**The elastic constant C13, volume per atom and transverse speed of sound of crystals of two elements**

The table below lists the elastic constant C13, volume per atom and transverse speed of sound of 17 crystals of two elements, all calculated with PBEsol in the unnamed plane-wave code.

```json
[
  {"crystal": "Lu2C (R-3m)", "C13 (GPa)": 24.1, "volume per atom (Å³)": 19.9, "transverse speed of sound (km/s)": 1.97},
  {"crystal": "Ta8Pt (I4/mmm)", "C13 (GPa)": 173.9, "volume per atom (Å³)": 17.3, "transverse speed of sound (km/s)": 2.17},
  {"crystal": "BaPd5 (P6/mmm)", "C13 (GPa)": 96.6, "volume per atom (Å³)": 18.7, "transverse speed of sound (km/s)": 2.23},
  {"crystal": "ThAs2 (P4/nmm)", "C13 (GPa)": 67.6, "volume per atom (Å³)": 23.3, "transverse speed of sound (km/s)": 2.24},
  {"crystal": "Lu5Sn3 (P6_3/mcm)", "C13 (GPa)": 31.1, "volume per atom (Å³)": 25.4, "transverse speed of sound (km/s)": 2.25},
  {"crystal": "TaRu (P4/mmm)", "C13 (GPa)": 217.6, "volume per atom (Å³)": 15.5, "transverse speed of sound (km/s)": 2.27},
  {"crystal": "WN (wurtzite)", "C13 (GPa)": 258.3, "volume per atom (Å³)": 11.5, "transverse speed of sound (km/s)": 2.30},
  {"crystal": "Sn3N4 (P6_3/m)", "C13 (GPa)": 71.4, "volume per atom (Å³)": 16.6, "transverse speed of sound (km/s)": 2.31},
  {"crystal": "RuSn2 (I4/mcm)", "C13 (GPa)": 89.5, "volume per atom (Å³)": 19.2, "transverse speed of sound (km/s)": 2.67},
  {"crystal": "TaPd3 (I4/mmm)", "C13 (GPa)": 184.3, "volume per atom (Å³)": 14.9, "transverse speed of sound (km/s)": 2.68},
  {"crystal": "MoSn2 (P6_222)", "C13 (GPa)": 87.2, "volume per atom (Å³)": 19.1, "transverse speed of sound (km/s)": 2.89},
  {"crystal": "CuRu5 (P-6m2)", "C13 (GPa)": 167.2, "volume per atom (Å³)": 13.1, "transverse speed of sound (km/s)": 3.57},
  {"crystal": "Al6Ru (R-3)", "C13 (GPa)": 67.6, "volume per atom (Å³)": 14.9, "transverse speed of sound (km/s)": 4.07},
  {"crystal": "Cr2Al (I4/mmm)", "C13 (GPa)": 128.0, "volume per atom (Å³)": 12.2, "transverse speed of sound (km/s)": 4.17},
  {"crystal": "Al2S3 (R-3c)", "C13 (GPa)": 58.0, "volume per atom (Å³)": 17.1, "transverse speed of sound (km/s)": 4.39},
  {"crystal": "CrSi2 (P6_222)", "C13 (GPa)": 111.8, "volume per atom (Å³)": 11.6, "transverse speed of sound (km/s)": 5.69},
  {"crystal": "CrB2 (P6_3/mmc)", "C13 (GPa)": 128.2, "volume per atom (Å³)": 7.7, "transverse speed of sound (km/s)": 6.85}
]
```

The highest transverse speed of sound in the table belongs to CrB2, at 6.85 km/s, and the lowest to Lu2C, at 1.97 km/s. The transverse speed of sound and the volume per atom tend to move in opposite directions: a higher transverse speed of sound mostly goes with a smaller volume per atom. Compare Al2S3 with WN. The transverse speed of sound is 4.39 km/s for Al2S3 and 2.30 km/s for WN, so Al2S3 has the higher transverse speed of sound, but its volume per atom is larger: 17.1 Å³ against 11.5 Å³. Although ThAs2 and TaRu are almost matched in transverse speed of sound (2.24 km/s versus 2.27 km/s), they are well apart in volume per atom (23.3 Å³ versus 15.5 Å³). If we separate out the 3 crystals that contain chromium, their mean transverse speed of sound comes to 5.57 km/s, compared with 2.71 km/s for the rest.